# Table of density, band gap, mean nearest-neighbour distance and formation energy for crystals of space group C2 that contain oxygen

For 8 crystals of space group C2 that contain oxygen, the density, band gap, mean nearest-neighbour distance and formation energy given here were calculated with PBE, using CP2K 2026.2.

| crystal | density (g/cm³) | band gap (eV) | mean nearest-neighbour distance (Å) | formation energy (eV/atom) |
|---|---|---|---|---|
| HfV2O6 | 3.4 | 0.000 | 1.80 | -2.6543 |
| Sc2B2S5O | 2.7 | 1.122 | 1.81 | -1.3751 |
| Li4YSbO6 | 4.3 | 3.012 | 2.08 | -2.1423 |
| TiC2O6 | 3.0 | 3.157 | 1.43 | -1.5396 |
| Lu2Y2SO5 | 6.6 | 3.575 | 2.23 | -3.2056 |
| Li4YTaO6 | 5.2 | 4.081 | 2.05 | -2.6854 |
| YScSi2O7 | 3.7 | 4.629 | 1.74 | -3.1496 |
| LaYSi2O7 | 4.3 | 4.740 | 1.77 | -3.1397 |

Among these crystals, LaYSi2O7 has the largest band gap, at 4.740 eV, and HfV2O6 the smallest, at 0.000 eV. Crystals with a higher formation energy mostly have a smaller band gap.

For TiC2O6 (formation energy -1.5396 eV/atom, band gap 3.157 eV) and HfV2O6 (formation energy -2.6543 eV/atom, band gap 0.000 eV), the tendency fails: the higher formation energy belongs to TiC2O6, yet its band gap is larger. Although their formation energies are close (-2.6543 eV/atom for HfV2O6, -2.6854 eV/atom for Li4YTaO6), the band gaps of HfV2O6 and Li4YTaO6 differ clearly: 0.000 eV against 4.081 eV.